On the bulk modulus, Young's modulus, elastic constant C11 and transverse speed of sound of crystals that contain sulfur

Calculations with PET-MAD-S 1.6 in UPET 0.3.1 yield the bulk modulus, Young's modulus, elastic constant C11 and transverse speed of sound for 14 crystals that contain sulfur. These values make up the table.

```
crystal	structure	bulk modulus (GPa)	Young's modulus (GPa)	C11 (GPa)	transverse speed of sound (km/s)
LuS	rock salt	105.4	138.0	265.99	2.465
KTaS3	cubic perovskite	90.1	118.4	182.06	3.159
ZnS2	Pa-3	80.8	101.4	118.19	3.094
GaInS3	R3c	74.7	40.4	122.95	1.761
In2CS	R3m	72.9	82.8	142.17	2.412
CuSbS2	P3m1	71.7	65.4	106.94	2.192
MgZn5Se3S3	P3m1	64.6	74.9	105.96	2.561
ZnCd2S3	I-4m2	64.3	55.4	96.73	2.109
InCuSeS	P3m1	62.2	51.4	91.50	1.901
MgZnCd2S4	P3m1	61.6	53.1	86.69	2.223
Ge3TeS2	P-3m1	58.6	94.0	108.51	2.727
MgCd7Se2S6	P3m1	57.2	42.6	79.55	1.822
Hg4SeS3	P3m1	51.6	35.8	69.68	1.312
Cd2HgTeS2	P3m1	47.4	40.5	71.88	1.581
```

The Young's modulus ranges from 35.8 GPa for Hg4SeS3 to 138.0 GPa for LuS. Crystals with a higher Young's modulus tend to have a higher transverse speed of sound as well.

One exception is LuS. Its Young's modulus of 138.0 GPa exceeds the 101.4 GPa of ZnS2, but its transverse speed of sound (2.465 km/s) is lower than that of ZnS2 (3.094 km/s). For the 4 crystals that contain cadmium, the mean Young's modulus is 47.9 GPa. It is 80.2 GPa for all other crystals.